**Crystals of space group Pm-3m that contain nitrogen: Poisson's ratio and elastic constant C11**

Below are Poisson's ratio and elastic constant C11 of 13 crystals of space group Pm-3m that contain nitrogen. All values were calculated with r2SCAN using VASP 6.6.1.

| crystal | Poisson's ratio | C11 (GPa) |
|---|---|---|
| Ti3TlN | 0.457 | 169 |
| Hf3InN4 | 0.277 | 483 |
| ScIn3N4 | 0.253 | 301 |
| ZrHf3N4 | 0.252 | 619 |
| Zr3HfN4 | 0.249 | 585 |
| Zr3TiN4 | 0.244 | 557 |
| Zr4CN3 | 0.233 | 536 |
| Hf4CN3 | 0.231 | 597 |
| TiCr3N4 | 0.214 | 586 |
| HfCr3N4 | 0.211 | 556 |
| Ti4CN3 | 0.198 | 625 |
| Hf4C3N | 0.187 | 562 |
| Sr3BiN | 0.171 | 103 |

Ti3TlN has the highest Poisson's ratio in the table, 0.457, and Sr3BiN the lowest, 0.171. No clear relation between elastic constant C11 and Poisson's ratio appears in this table. Going down the group, the Poisson's ratio follows no single direction: Ti4CN3 0.198, Zr4CN3 0.233, Hf4CN3 0.231.